## A data brief on crystals of four elements: minimum direct gap and formation energy

Listed here are 10 crystals of four elements together with their minimum direct gap and formation energy. The values come from r2SCAN calculations run in GPAW 26.7.0. The mean atomic mass comes from the formula of each crystal rather than from the calculations.

```
crystal      structure  mean atomic mass (u)  minimum direct gap (eV)  formation energy (eV/atom)
Y4HfGe3O14        R-3m                 44.36                      4.3                      -3.109
WSi2GeO8          P3m1                 36.72                      2.7                      -2.202
TaAlPb2O6         Pmm2                 71.83                      1.9                      -2.403
NbPb2SbO6         Pmm2                 72.51                      1.4                      -1.755
Cs2SnI3Br3         R3m                111.66                      0.9                      -1.406
SrTiBi2O6          R32                 64.94                      0.9                      -1.996
ZnInPTe            R3m                 84.69                      0.9                      -0.475
HgSnH2O4        Pmc2_1                 48.16                      0.8                      -1.135
Zn5HgTe3S3        P3m1                 83.87                      0.5                      -0.597
Zn2CdHg3Te6         Cm                134.21                      0.5                      -0.382
```

Of the crystals listed, 6 contain oxygen. Their mean minimum direct gap is 2.0 eV, compared with 0.7 eV for the others. On the whole, the minimum direct gap and the formation energy move in opposite directions: a larger minimum direct gap mostly goes with a lower formation energy. For ZnInPTe and HgSnH2O4, the relation is reversed. The minimum direct gap of ZnInPTe is larger (0.9 eV against 0.8 eV), but its formation energy is higher (-0.475 eV/atom against -1.135 eV/atom).